This table covers 19 crystals of space group I4/mmm. Its columns give the mean nearest-neighbour distances. The numbers come from r2SCAN+SOC calculations run in the unnamed plane-wave code. Note the mean atomic mass in the table. It depends only on the formula and is not a calculation result.

| crystal | mean nearest-neighbour distance (Å) | mean atomic mass (u) |
|---|---|---|
| Ge2BC2 | 1.65 | 36.0 |
| Ga2BC2 | 1.68 | 34.9 |
| Li2BC2 | 1.73 | 9.7 |
| ZrV3N4 | 2.08 | 37.5 |
| TiW2N3 | 2.10 | 76.3 |
| Sr2TiO4 | 2.11 | 41.0 |
| HfW2N3 | 2.13 | 98.0 |
| ZrW2N3 | 2.14 | 83.5 |
| Ti3MoC4 | 2.15 | 35.9 |
| Hf2WC3 | 2.22 | 96.1 |
| Zr4CN2 | 2.27 | 57.8 |
| VRh8 | 2.63 | 97.1 |
| W3Ge4 | 2.65 | 120.3 |
| LaMg2Zn2 | 2.79 | 63.7 |
| Ag3Pd | 2.85 | 107.5 |
| TiIn2 | 2.95 | 92.5 |
| LiHf2 | 3.02 | 121.3 |
| Hf6Ta | 3.10 | 178.8 |
| Sn | 3.32 | 118.7 |

The mean nearest-neighbour distance is largest for Sn. Its value is 3.32 Å. The mean nearest-neighbour distance is smallest for Ge2BC2. Its value is 1.65 Å. Now compare the mean atomic mass with the mean nearest-neighbour distance. Crystals with a higher mean atomic mass mostly have a larger mean nearest-neighbour distance as well. This is a tendency, not a strict rule. Not every crystal follows this trend. Compare HfW2N3 with LaMg2Zn2. HfW2N3 has the higher mean atomic mass of the two, 98.0 u against 63.7 u. Yet its mean nearest-neighbour distance is smaller, 2.13 Å against 2.79 Å. Here one element moves down its group: TiW2N3 2.10 Å, ZrW2N3 2.14 Å, HfW2N3 2.13 Å. The mean nearest-neighbour distance does not change in one direction only.